## Poisson's ratio and formation energy calculated for crystals of space group Pm

The Poisson's ratio and formation energy shown here were obtained from PBEsol calculations in VASP for 8 crystals of space group Pm. The column with the mean atomic mass was added from the formulas and was not an output of the calculations.

\begin{tabular}{lrrr}
\hline
crystal & Poisson's ratio & formation energy (eV/atom) & mean atomic mass (u) \\
\hline
MgZnCd2Te4 & 0.3381 & -0.478 & 103 \\
AlGa2InSb3P & 0.2829 & -0.111 & 85 \\
MgZnCd2Se4 & 0.3563 & -0.740 & 79 \\
AlGaIn2SeS3 & 0.2249 & -0.588 & 63 \\
Al3GaSbAs2P & 0.2664 & -0.328 & 57 \\
MgZnCd2S4 & 0.3584 & -0.850 & 55 \\
MgZnCd2O4 & 0.3877 & -1.547 & 47 \\
Al3BAs2P2 & 0.2575 & -0.288 & 38 \\
\hline
\end{tabular}

MgZnCd2O4 came out with the highest Poisson's ratio, 0.3877, and AlGaIn2SeS3 with the lowest Poisson's ratio, 0.2249. I found that a higher Poisson's ratio usually went together with a lower formation energy. The trend was broken by AlGa2InSb3P and AlGaIn2SeS3: although the Poisson's ratio of AlGa2InSb3P (0.2829) was higher than that of AlGaIn2SeS3 (0.2249), its formation energy (−0.111 eV/atom) was higher than that of AlGaIn2SeS3 (−0.588 eV/atom). Averaged over the 4 crystals that contain cadmium, the Poisson's ratio was 0.3601. For the other crystals it was 0.2579.

These calculations did not show whether all of these crystals can actually be made, and some of them exist only on paper.